Mean nearest-neighbour distance and band gap of single layers

The table lists the calculated mean nearest-neighbour distance and band gap of 15 single layers, obtained with PBEsol in VASP.

```
crystal      mean nearest-neighbour distance (Å)  band gap (eV)
VWTe2S2                                     2.46           0.00
TiClO                                       2.13           0.00
GeSn2Te4Se2                                 2.75           0.00
TiTaSe2S2                                   2.47           0.00
TaNb3S8                                     2.45           0.00
CrSiTe3                                     2.52           0.36
GeSn3Se6S2                                  2.57           0.46
InBi2Sb3Te9                                 3.00           0.50
HfRe2Se3S3                                  2.44           0.56
Sn4TeSe4S3                                  2.65           0.64
Sc2Bi2Te5Se                                 2.86           0.97
Pt2TeSeS2                                   2.46           1.12
CdNiCl4                                     2.42           1.19
HfTiO6                                      1.77           1.98
Zn3CdBr8                                    2.63           3.45
```

Across the table, band gap does not follow mean nearest-neighbour distance in any evident way. The mean nearest-neighbour distance of Sn4TeSe4S3 (2.65 Å) is close to that of Zn3CdBr8 (2.63 Å), while the band gap is 0.64 eV and 3.45 eV respectively.